### Films that contain tin compared by ionisation energy, electron affinity and surface energy

The 7 films that contain tin in this table are compared by ionisation energy, electron affinity and surface energy. The calculations used PBEsol and were run in GPAW.

```
crystal,crystal structure,film,ionisation energy (eV),electron affinity (eV),surface energy (J/m²)
GeSnO4(001),P-42_1m,12.2 Å,5.884,5.82,2.355
SnSiO4(010),Cmmm,9.7 Å,7.024,5.68,1.345
CdSnO3(001),C2/m,7.0 Å,7.714,6.32,0.966
SnS2(110),I-42d,13.6 Å,6.489,5.04,0.597
SnS(010),Pnma,6.0 Å,4.939,4.30,0.489
PtSnTe4(110),Imma,11.4 Å,4.859,4.76,0.402
SnSe(001),rock salt,14.9 Å,4.064,4.01,0.247
```

No crystal in the table exceeds the surface energy of GeSnO4(001), which is 2.355 J/m², and none falls below that of SnSe(001), which is 0.247 J/m². With some exceptions, the crystals with higher surface energies are also those with larger electron affinities. The tendency does not hold for GeSnO4(001) and CdSnO3(001). The surface energy of GeSnO4(001), 2.355 J/m², is higher than that of CdSnO3(001), 0.966 J/m², but its electron affinity, 5.82 eV, is smaller than the 6.32 eV of CdSnO3(001). The 3 crystals that contain oxygen have a mean surface energy of 1.555 J/m². For the others the mean is 0.434 J/m².